### Calculated values of longitudinal speed of sound and volume per atom across crystals of three elements

Each row of the table corresponds to one of 17 crystals of three elements and gives its longitudinal speed of sound and volume per atom. The values were calculated with PBEsol using Quantum ESPRESSO.

```
crystal      structure  longitudinal speed of sound (km/s)  volume per atom (Å³)
TiAl2B6           R-3m                               10.57                 8.437
AlBP2             P3m1                                8.82                15.769
Hf2TiB6           R-3m                                8.05                 9.348
Ca2SO           P4/mmm                                7.13                18.418
Ti2AlCu         P4/mmm                                6.42                14.620
TiNb2Ru3        P4/mmm                                5.95                14.977
B3BiAs2           P3m1                                5.93                15.709
SrCaF4          P4/mmm                                5.76                14.572
YTaO4         I4_1/amd                                5.52                14.447
KHF2            I4/mcm                                4.49                13.271
Y2ZnCu         Heusler                                4.42                20.870
ScAuSn    half-Heusler                                4.31                21.993
YAuPb     half-Heusler                                3.51                25.418
Na3LiTe2         Pn-3m                                3.39                29.783
NaAuSe        P6_3/mmc                                2.79                22.600
CsNO3              R3m                                2.45                20.512
Li2AgI3         Cmc2_1                                2.44                32.317
```

In general, the longitudinal speed of sound runs against the volume per atom: where the volume per atom is larger, the longitudinal speed of sound is usually lower. An example that runs the other way is AlBP2, whose volume per atom of 15.769 Å³ is larger than the 13.271 Å³ of KHF2, while its longitudinal speed of sound, 8.82 km/s, is higher than the 4.49 km/s found for KHF2. The longitudinal speed of sound ranges from 2.44 km/s for Li2AgI3 up to 10.57 km/s for TiAl2B6. The mean longitudinal speed of sound is 8.60 km/s among the 3 crystals that contain aluminium and 4.72 km/s among the rest.